## Crystals that contain aluminium: Fermi velocity and net spin moment per atom

The table covers 10 crystals that contain aluminium. Their Fermi velocity and net spin moment per atom were obtained from calculations with PBEsol in FLEUR. Geometries were taken from a prior relaxation with PBE.

```
crystal            mean Fermi velocity (×10⁵ m/s)  net moment per atom (μB)
AlCoCuPt (P4mm)                              2.60                      0.27
Mn2AlGa (Pmmm)                               4.20                      1.21
MnAl2Ni (P4/mmm)                             4.05                      0.53
AlFeCo2 (P4/mmm)                             4.96                      1.27
TiAl2Co (Heusler)                            1.86                      0.34
MnAl2Ag (P4/mmm)                             4.01                      0.50
AlFe (CsCl type)                             3.10                      0.36
AlCu2Mo (F-43m)                              2.58                      0.30
TiAlCoIr (P4mm)                              2.48                      0.23
TiAl (WC type)                               2.91                      0.00
```

A larger net spin moment per atom mostly goes with a higher Fermi velocity. The trend does not hold for TiAl2Co compared with TiAl. With a net spin moment per atom of 0.34 μB against 0.00 μB, TiAl2Co still has the lower Fermi velocity, 1.86 ×10⁵ m/s against 2.91 ×10⁵ m/s. Splitting the table into the 3 crystals that contain titanium and the rest gives mean Fermi velocities of 2.42 ×10⁵ m/s and 3.64 ×10⁵ m/s.